This entry collects the surface energy and mean nearest-neighbour distance of 19 films with (110) faces. All values come from r2SCAN calculations run in VASP.

| crystal | crystal structure | film | surface energy (J/m²) | mean nearest-neighbour distance (Å) |
|---|---|---|---|---|
| Si2N2O(110) | Cmc2_1 | 14.2 Å | 2.1 | 1.65 |
| Mg3BN3(110) | P4/mmm | 4.4 Å | 0.8 | 1.75 |
| GaInS3(110) | C2/m | 11.0 Å | 0.7 | 2.30 |
| LiRh2As(110) | Heusler | 8.3 Å | 1.1 | 2.50 |
| SnPbTe2(110) | P4/mmm | 9.6 Å | 0.2 | 3.12 |
| LiGaSe2(110) | I-42d | 4.2 Å | 0.3 | 2.47 |
| Mg2C(110) | antifluorite | 7.7 Å | 1.5 | 2.27 |
| InAs(110) | zinc blende | 6.4 Å | 0.6 | 2.63 |
| AuW(110) | CsCl type | 9.0 Å | 0.6 | 2.73 |
| AuSn4(110) | Ccce | 11.5 Å | 0.4 | 2.81 |
| SiO2(110) | rutile | 5.9 Å | 1.1 | 1.69 |
| GaSb(110) | zinc blende | 6.5 Å | 0.6 | 2.65 |
| TiRhAs(110) | half-Heusler | 8.2 Å | 1.8 | 2.46 |
| LiIn(110) | CsCl type | 18.9 Å | 0.4 | 2.96 |
| NbAlCo2(110) | P4/mmm | 5.9 Å | 2.5 | 2.50 |
| PbSe(110) | rock salt | 6.6 Å | 0.6 | 3.01 |
| SnTe(110) | rock salt | 11.3 Å | 0.4 | 3.06 |
| InSb(110) | zinc blende | 9.4 Å | 0.4 | 2.83 |
| Al4Cu(110) | I4/mmm | 6.0 Å | 1.2 | 2.65 |

Crystals with a higher surface energy tend to have a smaller mean nearest-neighbour distance, though the trend is not strict. Among the crystals that break the pattern are PbSe(110) and LiGaSe2(110), where a higher surface energy for PbSe(110) (0.6 J/m² against 0.3 J/m²) goes with a larger mean nearest-neighbour distance (3.01 Å against 2.47 Å).